## Table of lattice parameter a and lattice parameter b for crystals of space group Immm that contain selenium

This table holds the lattice parameter a and lattice parameter b that I calculated for 11 crystals of space group Immm that contain selenium. The calculations were done with LDA in SIESTA.

```json
[
  {"crystal": "Mg2ZnTeSe2", "a (Å)": 3.928, "b (Å)": 5.47},
  {"crystal": "Zn2SnSe3", "a (Å)": 3.860, "b (Å)": 5.59},
  {"crystal": "Zn2PbSe3", "a (Å)": 3.859, "b (Å)": 5.73},
  {"crystal": "Zn2BeSe3", "a (Å)": 3.607, "b (Å)": 5.17},
  {"crystal": "ZnCd2TeSe2", "a (Å)": 3.911, "b (Å)": 5.60},
  {"crystal": "Mg5Se4S", "a (Å)": 3.801, "b (Å)": 5.38},
  {"crystal": "Zn2HgSe3", "a (Å)": 3.800, "b (Å)": 5.41},
  {"crystal": "SnPb2Se3", "a (Å)": 4.268, "b (Å)": 6.04},
  {"crystal": "BiSbSe3", "a (Å)": 4.024, "b (Å)": 5.94},
  {"crystal": "ZnPb2TeSe2", "a (Å)": 4.140, "b (Å)": 5.95},
  {"crystal": "ZnHg2TeSe2", "a (Å)": 3.917, "b (Å)": 5.64}
]
```

In most cases I see a larger lattice parameter a go along with a larger lattice parameter b. This does not hold for Zn2PbSe3 and Mg2ZnTeSe2. Although Zn2PbSe3 has the larger lattice parameter b (5.73 Å against 5.47 Å), its lattice parameter a of 3.859 Å is smaller than that of Mg2ZnTeSe2, 3.928 Å.

Averaged over the 3 crystals that contain lead, the lattice parameter a is 4.089 Å, against 3.856 Å for the remaining ones. Of all the crystals, SnPb2Se3 has the largest lattice parameter a, at 4.268 Å, and Zn2BeSe3 has the smallest, at 3.607 Å. I note that calculations like these cannot tell which of the crystals can be made. Some of them exist only on paper.